We calculated the outward shift of the neighbours, density of states near the Fermi level and defect formation energy of 10 point defects in crystals that contain titanium. The method was r2SCAN, and the program was the unnamed code. The results are in the table.

\begin{tabular}{lrrrrr}
\hline
crystal & crystal structure & defect & mean outward shift of neighbours (Å) & DOS within 0.4 eV of the Fermi level (states/eV per atom) & defect formation energy (eV) \\
\hline
Sc3TiN4 & Pm-3m & N vacancy (next to 6 Sc), cell of 31 atoms & 0.06 & 0.205 & 4.4 \\
TiNbC2 & P4/mmm & C vacancy (next to 4 Nb and 2 Ti), cell of 31 atoms & 0.10 & 0.279 & 0.7 \\
TiPd5Si & P4/mmm & Ti-on-Si antisite, cell of 28 atoms & 0.05 & 0.356 & 1.4 \\
Ti3CN2 & P-3m1 & N vacancy, cell of 23 atoms & 0.06 & 0.358 & 3.0 \\
Ti3Ta3Al2C4 & P3m1 & C vacancy (site 2 of 4), cell of 47 atoms & 0.05 & 0.388 & 2.8 \\
HfTi2N3 & P-3m1 & N vacancy (next to 3 Hf and 3 Ti), cell of 23 atoms & 0.03 & 0.400 & 3.4 \\
ZrTiNbN3 & Imm2 & N vacancy (site 1 of 3), cell of 29 atoms & 0.03 & 0.401 & 2.8 \\
TiMo7N8 & P3m1 & Mo vacancy (site 1 of 3), cell of 31 atoms & 0.00 & 0.414 & 1.2 \\
HfTiIr2Si4 & Pm & Si vacancy (site 4 of 4), cell of 31 atoms & -0.08 & 0.484 & 0.0 \\
Ti2C & Fd-3m & C vacancy, cell of 23 atoms & 0.02 & 0.673 & 3.4 \\
\hline
\end{tabular}

- The density of states near the Fermi level ranged from 0.205 states/eV per atom for the N vacancy in Sc3TiN4 to 0.673 states/eV per atom for the C vacancy in Ti2C.
- A higher density of states near the Fermi level generally went with a smaller outward shift of the neighbours. This was a tendency, not a strict rule.
- The tendency failed for the C vacancy in TiNbC2 and the N vacancy in Sc3TiN4. The C vacancy in TiNbC2 had a higher density of states near the Fermi level (0.279 states/eV per atom against 0.205 states/eV per atom). But its outward shift of the neighbours of 0.10 Å was larger than the 0.06 Å of the N vacancy in Sc3TiN4.

The defect energies were for neutral defects, with atoms exchanged with the pure elements.